For 9 films with (11-20) faces, the table gives the mean nearest-neighbour distance and surface energy as calculated with PET-MAD-S 1.6 in UPET 0.3.1.

| crystal | crystal structure | film | mean nearest-neighbour distance (Å) | surface energy (J/m²) |
|---|---|---|---|---|
| GePb3C2(11-20) | P3m1 | 8.0 Å | 2.3047 | 0.662 |
| ZnCdTe2(11-20) | R3m | 6.6 Å | 2.6543 | 0.320 |
| AgSnSe2(11-20) | R-3m | 6.1 Å | 2.6845 | 0.342 |
| CuPt(11-20) | R-3m | 5.5 Å | 2.5540 | 2.221 |
| Sn2Pb3SeS4(11-20) | R3m | 6.4 Å | 2.6232 | 0.478 |
| In5As4N(11-20) | R3m | 8.5 Å | 2.4659 | 0.416 |
| Cd2SeS(11-20) | P3m1 | 8.4 Å | 2.5196 | 0.349 |
| Ca2N(11-20) | R-3m | 7.2 Å | 2.2182 | 0.871 |
| SiC(11-20) | P3m1 | 4.6 Å | 1.6771 | 2.807 |

In most cases, the crystal with the larger mean nearest-neighbour distance has the lower surface energy. Compared with GePb3C2(11-20), CuPt(11-20) has a larger mean nearest-neighbour distance (2.5540 Å against 2.3047 Å) but a higher surface energy (2.221 J/m² against 0.662 J/m²), contrary to the trend. Another exception involves Sn2Pb3SeS4(11-20) and Cd2SeS(11-20). The mean nearest-neighbour distance of Sn2Pb3SeS4(11-20) is larger, at 2.6232 Å compared with 2.5196 Å, but its surface energy of 0.478 J/m² is higher than the 0.349 J/m² of Cd2SeS(11-20).